The band gaps shown here were calculated for 12 crystals of space group R-3m with Quantum ESPRESSO at the r2SCAN level. The calculations start from structures that had already been relaxed with PBEsol. Unlike the other values, the mean atomic mass comes directly from the formula.

| crystal | mean atomic mass (u) | band gap (eV) |
|---|---|---|
| ZrHfC2 | 73 | 0.000 |
| Zr2CN | 52 | 0.000 |
| TiNbS4 | 45 | 0.000 |
| Ti | 48 | 0.000 |
| AuPd | 152 | 0.000 |
| LiAg3H4F8 | 30 | 2.338 |
| MgO2 | 19 | 2.965 |
| NaClF2 | 24 | 3.356 |
| KClF2 | 28 | 3.794 |
| RbClF2 | 40 | 3.906 |
| K2MgC2O6 | 20 | 4.837 |
| K2CaC2O6 | 22 | 5.090 |

Most crystals with a larger band gap have a lower mean atomic mass, with some exceptions. The trend does not always hold. RbClF2 has a larger band gap than MgO2 (3.906 eV against 2.965 eV), yet its mean atomic mass is higher: 40 u compared with 19 u.

Going down the group in the series NaClF2 3.356 eV, KClF2 3.794 eV, RbClF2 3.906 eV, the band gap rises at each step. Crystals that contain potassium, 3 in number, average 4.574 eV in band gap, compared with 1.396 eV for the rest.

The calculations say nothing about whether all of these crystals can be prepared. A number of them are purely hypothetical so far.